## Crystals that contain phosphorus: calculated Poisson's ratio, minimum optical phonon frequency and maximum zone-centre phonon frequency without LO shift

The values in the table below are the Poisson's ratio, minimum optical phonon frequency and maximum zone-centre phonon frequency without LO shift of 17 crystals that contain phosphorus, calculated with PET-MAD-S 1.6 using UPET. The mean atomic mass is listed only for reference, since it follows from the formula rather than from the calculations.

```
crystal,mean atomic mass (u),Poisson's ratio,min. optical phonon at Γ (cm⁻¹),"max. phonon at Γ, no LO shift (cm⁻¹)"
WMoP3N (Cm),64.45,0.20,158.53,708
B6AsP5 (Cm),24.55,0.15,160.19,795
Al2PN (P-4m2),24.74,0.28,131.40,629
Ga6SbPS4 (C2/m),58.28,0.37,-37.28,260
In5As4P (R3m),90.48,0.31,30.97,312
Al3GaSb3P (Cm),68.37,0.26,51.28,396
GaBAsP (Pmm2),46.61,0.21,142.02,648
Al5GaP6 (P31m),32.54,0.25,104.59,436
Al4As3P (R3m),45.46,0.26,61.60,440
In5SbAs2P2 (Imm2),90.77,0.30,39.67,305
GaIn3Sb3P (Amm2),101.30,0.29,37.38,290
AlInP2 (P-4m2),50.94,0.28,103.86,407
Ga3SbAsP (Imm2),72.80,0.24,68.02,335
Au4PbP10 (R3m),86.99,0.28,49.18,460
GaB2P3 (P3m1),30.71,0.19,113.04,758
Ga2SbP (P-4m2),73.05,0.25,78.44,325
In4AsP3 (Cm),78.39,0.30,51.88,314
```

The Poisson's ratio and the minimum optical phonon frequency broadly run against each other here, so that a higher Poisson's ratio usually comes with a lower minimum optical phonon frequency. Al2PN and Ga3SbAsP go against the trend. With a Poisson's ratio of 0.28, Al2PN lies above Ga3SbAsP at 0.24, while its minimum optical phonon frequency is higher, at 131.40 cm⁻¹ against 68.02 cm⁻¹.

AlInP2 and Al3GaSb3P go against it too, since AlInP2 has the higher Poisson's ratio (0.28 against 0.26) and yet its minimum optical phonon frequency is higher than that of Al3GaSb3P (103.86 cm⁻¹ against 51.28 cm⁻¹). No crystal in the table has a Poisson's ratio above that of Ga6SbPS4, which is 0.37, or below that of B6AsP5, which is 0.15. The mean Poisson's ratio is 0.18 for the 3 crystals that contain boron and 0.28 for all the others. When you go through the phonon frequencies in the table, keep in mind that a negative number marks an imaginary mode, which means this form of the structure is not stable.